### Formation energies of crystals of space group Pmm2

Table of formation energies, calculated with PBEsol in GPAW 26.7.0, covering 9 crystals of space group Pmm2. The mean atomic mass needs no calculation beyond the formula.

```
crystal	formation energy (eV/atom)	mean atomic mass (u)
B4PN3	-0.723	14.5
Nb2S5	-0.643	49.4
Al2SbP	-0.297	51.7
ZrHf3O8	-3.523	62.9
TaSi5Ge6	0.282	63.1
AuMo2BiO6	-1.328	69.4
Ta3Nb3C2N4	-1.011	75.1
BaMg2PbSb	-0.538	103.0
PtRu3	0.048	124.6
```

In this table the mean atomic mass and the formation energy show no clear relation.